**Density of states near the Fermi level and distance to the site's neighbours of point defects in crystals that contain selenium**

Here are 8 point defects in crystals that contain selenium together with their density of states near the Fermi level and distance to the site's neighbours. These values are calculated, not measured: the method is optB88-vdW, and the program is CP2K.

```json
[
  {"crystal": "PdTeSe", "crystal structure": "P3m1", "defect": "C-doped, cell of 27 atoms", "DOS within 0.4 eV of the Fermi level (states/eV per atom)": 0.5, "mean distance to neighbours (Å)": 2.0680},
  {"crystal": "PtSeS", "crystal structure": "P3m1", "defect": "8.33% P", "DOS within 0.4 eV of the Fermi level (states/eV per atom)": 0.2, "mean distance to neighbours (Å)": 2.4180},
  {"crystal": "TaNbTe2SeS", "crystal structure": "P3m1", "defect": "P-doped, cell of 36 atoms", "DOS within 0.4 eV of the Fermi level (states/eV per atom)": 0.7, "mean distance to neighbours (Å)": 2.4721},
  {"crystal": "Hf2TeSeS2", "crystal structure": "Pm", "defect": "Nb-doped, cell of 24 atoms", "DOS within 0.4 eV of the Fermi level (states/eV per atom)": 0.4, "mean distance to neighbours (Å)": 2.5666},
  {"crystal": "TiMoSe4", "crystal structure": "P-6m2", "defect": "Al-doped, cell of 24 atoms", "DOS within 0.4 eV of the Fermi level (states/eV per atom)": 0.6, "mean distance to neighbours (Å)": 2.6014},
  {"crystal": "W3MoTe4Se4", "crystal structure": "Pm", "defect": "12.5% Br", "DOS within 0.4 eV of the Fermi level (states/eV per atom)": 0.3, "mean distance to neighbours (Å)": 2.6330},
  {"crystal": "HfTiSe4", "crystal structure": "P-3m1", "defect": "25% Cl", "DOS within 0.4 eV of the Fermi level (states/eV per atom)": 0.5, "mean distance to neighbours (Å)": 2.6422},
  {"crystal": "NbSe2", "crystal structure": "CdI2 type", "defect": "25% Bi", "DOS within 0.4 eV of the Fermi level (states/eV per atom)": 0.4, "mean distance to neighbours (Å)": 2.8550}
]
```

Reading down the density of states near the Fermi level column, P-doped TaNbTe2SeS has the highest value at 0.7 states/eV per atom, and PtSeS with 8.33% P has the lowest at 0.2 states/eV per atom. Plotting distance to the site's neighbours against density of states near the Fermi level for this table would show a scatter without a clear trend.